We calculated the density and mean nearest-neighbour distance of 9 crystals of space group P-3m1 with MACE-MPA-0. The calculations were run in MACE, and the results are collected in the table below. The mean atomic mass is not a result of the calculations. It follows directly from the chemical formula.

| crystal | mean atomic mass (u) | density (g/cm³) | mean nearest-neighbour distance (Å) |
|---|---|---|---|
| In2Au3 | 164.1 | 12.333 | 2.8375 |
| Ta2W | 181.9 | 17.035 | 2.7830 |
| Al3Ag2 | 59.3 | 5.358 | 2.6235 |
| TiCrS2 | 41.0 | 4.458 | 2.4799 |
| CoNiS2 | 45.4 | 5.770 | 2.3366 |
| Zr2CN | 52.1 | 6.799 | 2.3129 |
| Nb4CN3 | 53.2 | 8.023 | 2.2010 |
| NaLi2H3 | 6.6 | 1.102 | 2.1279 |
| HfSnO4 | 60.2 | 3.305 | 1.9444 |

Of the crystals listed, In2Au3 has the largest mean nearest-neighbour distance, at 2.8375 Å, and HfSnO4 has the smallest mean nearest-neighbour distance, at 1.9444 Å. The density and the mean nearest-neighbour distance tend to go together here. Where the density is higher, the mean nearest-neighbour distance is mostly larger as well. Compare Nb4CN3 with Al3Ag2: the density of Nb4CN3 is higher (8.023 g/cm³ against 5.358 g/cm³), while its mean nearest-neighbour distance is smaller (2.2010 Å against 2.6235 Å). This runs against the tendency.